## A table of net spin moment per atom and mean nearest-neighbour distance for crystals that contain vanadium

We calculated the net spin moment per atom and mean nearest-neighbour distance for 9 crystals that contain vanadium and collected the results in the table below. The method was PBE+D3(BJ), and the program was VASP. The column with the mean atomic mass was taken from the formulas, not from the calculations.

| crystal | structure | net moment per atom (μB) | mean nearest-neighbour distance (Å) | mean atomic mass (u) |
|---|---|---|---|---|
| Nb3VTe4Se4 | P3m1 | 0.07 | 2.66 | 96 |
| ZrVTe2S2 | P3m1 | 0.04 | 2.56 | 77 |
| VSn2Se4S2 | C2/m | 0.12 | 2.55 | 74 |
| VSn3SeS7 | P3m1 | 0.09 | 2.54 | 59 |
| VWTe2SeS | P3m1 | 0.14 | 2.53 | 100 |
| Ti2VSe4S2 | C2/m | 0.12 | 2.43 | 59 |
| V2TeS3 | P3m1 | 0.26 | 2.40 | 54 |
| VAg2F6 | P-3m1 | 0.11 | 1.95 | 42 |
| VF4 | Cmmm | 0.20 | 1.83 | 25 |

As a rule, a larger mean nearest-neighbour distance went along with a smaller net spin moment per atom in this table. The rule was a tendency, and it had exceptions. The trend did not hold for every pair. VWTe2SeS had the larger mean nearest-neighbour distance (2.53 Å against 1.95 Å), yet its net spin moment per atom (0.14 μB) was larger than that of VAg2F6 (0.11 μB). Two crystals with nearly equal mean nearest-neighbour distance were Ti2VSe4S2 and V2TeS3 (2.43 Å and 2.40 Å). Even so, the net spin moment per atom of Ti2VSe4S2 was 0.12 μB and that of V2TeS3 was 0.26 μB. Looking down the net spin moment per atom column, we found the largest value for V2TeS3 (0.26 μB) and the smallest for ZrVTe2S2 (0.04 μB).